Computed values of elastic constant C33 and elastic constant C11: crystals of space group P4/mmm

For each of 7 crystals of space group P4/mmm, the table gives elastic constant C33 and elastic constant C11. The values come from calculations with PET-OMat-S, carried out in UPET.

| crystal | C33 (GPa) | C11 (GPa) |
|---|---|---|
| Mg6Zn2CN | 123.14 | 123.29 |
| Al6CuPt | 178.33 | 141.61 |
| NiAuSi4 | 157.52 | 142.37 |
| CoNiW2 | 455.69 | 180.84 |
| FeCoNi5Pt | 255.72 | 256.36 |
| NiPd | 211.54 | 266.68 |
| FeSi2 | 450.99 | 318.43 |

A higher elastic constant C11 mostly goes with a higher elastic constant C33 in this set. Against the trend, NiPd, although its elastic constant C11 (266.68 GPa) is higher than that of CoNiW2 (180.84 GPa), has an elastic constant C33 of 211.54 GPa, which is lower than the 455.69 GPa of CoNiW2. Across the table, the elastic constant C33 ranges from 123.14 GPa for Mg6Zn2CN to 455.69 GPa for CoNiW2.